## Change in volume per atom and distance to the site's neighbours across point defects in crystals that contain tellurium

Below are change in volume per atom and distance to the site's neighbours of 11 point defects in crystals that contain tellurium, calculated with r2SCAN using the unnamed code.

```json
[
  {"crystal": "BeTe", "crystal structure": "zinc blende", "defect": "6.25% S", "change in volume (%)": -2.543, "mean distance to neighbours (Å)": 2.1887},
  {"crystal": "HgTe", "crystal structure": "zinc blende", "defect": "12.5% As", "change in volume (%)": -3.379, "mean distance to neighbours (Å)": 2.5795},
  {"crystal": "ReMoTe2S2", "crystal structure": "Imm2", "defect": "25% N", "change in volume (%)": -1.677, "mean distance to neighbours (Å)": 1.9966},
  {"crystal": "Zr5Te4", "crystal structure": "I4/m", "defect": "10% Ta", "change in volume (%)": -1.508, "mean distance to neighbours (Å)": 3.0985},
  {"crystal": "CdAg2GeTe2Se2", "crystal structure": "C2", "defect": "Mg-doped, cell of 32 atoms", "change in volume (%)": 0.954, "mean distance to neighbours (Å)": 2.6988},
  {"crystal": "GaInCu2Te4", "crystal structure": "I-4", "defect": "Pb-doped, cell of 32 atoms", "change in volume (%)": 2.570, "mean distance to neighbours (Å)": 2.9867},
  {"crystal": "TaTe4", "crystal structure": "P4/mcc", "defect": "W-doped, cell of 40 atoms", "change in volume (%)": -0.182, "mean distance to neighbours (Å)": 2.8530},
  {"crystal": "Ga2CuAgTe2Se2", "crystal structure": "C2", "defect": "25% Zn", "change in volume (%)": -0.798, "mean distance to neighbours (Å)": 2.5394},
  {"crystal": "Pb4TeSe3", "crystal structure": "Cmmm", "defect": "Bi-doped, cell of 32 atoms", "change in volume (%)": -0.306, "mean distance to neighbours (Å)": 3.1703},
  {"crystal": "CsTe2O6", "crystal structure": "R-3m", "defect": "As-doped, cell of 36 atoms", "change in volume (%)": -3.627, "mean distance to neighbours (Å)": 1.8791},
  {"crystal": "In2CuAgTe2Se2", "crystal structure": "C2", "defect": "Sb-doped, cell of 32 atoms", "change in volume (%)": -0.219, "mean distance to neighbours (Å)": 2.6954}
]
```

Pb-doped GaInCu2Te4 has the largest change in volume per atom (2.570 %), As-doped CsTe2O6 the smallest (-3.627 %). Crystals with a larger change in volume per atom mostly have a larger distance to the site's neighbours too. One exception is Mg-doped CdAg2GeTe2Se2. Its change in volume per atom is larger than that of Zr5Te4 with 10% Ta (0.954 % vs -1.508 %), but its distance to the site's neighbours is smaller (2.6988 Å vs 3.0985 Å). For the 3 entries that contain copper, the change in volume per atom averages 0.518 %. The remaining ones average -1.534 %.